rev-vdW-DF2 calculations performed in VASP provide the density and volume per atom of the 13 crystals of space group P3m1 collected here. The mean atomic mass is included for reference. It is derived from the formula rather than from the calculations.

```
crystal	density (g/cm³)	mean atomic mass (u)	volume per atom (Å³)
ScGe2BiS5	4.718	62.2	21.88
Ga3B3Sb2N4	5.013	45.1	14.94
NbMoSeS3	5.262	60.7	19.14
Ga2Ag2TeSe3	5.558	90.0	26.88
TiMoSe3S	5.599	68.8	20.40
CrMoSnSe6	6.224	82.3	21.95
Ge2BiSbO5	6.598	61.8	15.55
ZrReSnSe6	6.748	96.7	23.79
Bi2PCl	7.152	121.1	28.12
TaMo2Te4Se2	7.721	115.7	24.88
Nb2Mo2CO3	8.206	54.7	11.07
TaWMo2Te8	8.473	131.5	25.76
HfZnPb2O5	8.545	82.0	15.94
```

- Mean atomic mass and volume per atom are positively correlated in this set: crystals whose mean atomic mass is higher mostly have a larger volume per atom.
- One exception concerns TaMo2Te4Se2 and Ga2Ag2TeSe3. The mean atomic mass is higher for TaMo2Te4Se2 (115.7 u) than for Ga2Ag2TeSe3 (90.0 u), whereas the volume per atom is smaller for TaMo2Te4Se2 (24.88 Å³) than for Ga2Ag2TeSe3 (26.88 Å³).
- HfZnPb2O5 and ScGe2BiS5 form another such case. With 82.0 u, HfZnPb2O5 has a higher mean atomic mass than ScGe2BiS5 with 62.2 u, but its volume per atom is smaller, at 15.94 Å³ against 21.88 Å³.

Not all of these crystals are necessarily makeable, and calculations of this kind do not decide the matter. Some exist only on paper.